# Calculated electron affinity and surface energy of films that contain indium

We calculate the electron affinity and surface energy of 8 films that contain indium with PBEsol, using the unnamed code, and collect the results in the table below.

```
crystal          crystal structure    film  electron affinity (eV)  surface energy (J/m²)
GaIn5N6(10-10)                P31m  15.6 Å                    4.99                    1.5
GaInO3(100)                   C2/m   6.4 Å                    4.85                    0.5
GaIn2AsP2(010)                  Cc   6.2 Å                    4.81                    0.7
AlIn2Sb2As(100)               Imm2   6.6 Å                    4.64                    0.5
InHgPSe(11-20)                 R3m  12.6 Å                    4.62                    0.4
In2CuAsSe2(100)              I-4m2   8.4 Å                    4.45                    0.5
In3AsP2(010)                  Imm2  18.9 Å                    4.39                    0.7
AlGaInAs3(110)              C222_1  11.0 Å                    4.23                    1.1
```

The surface energy goes up and down with no clear dependence on the electron affinity.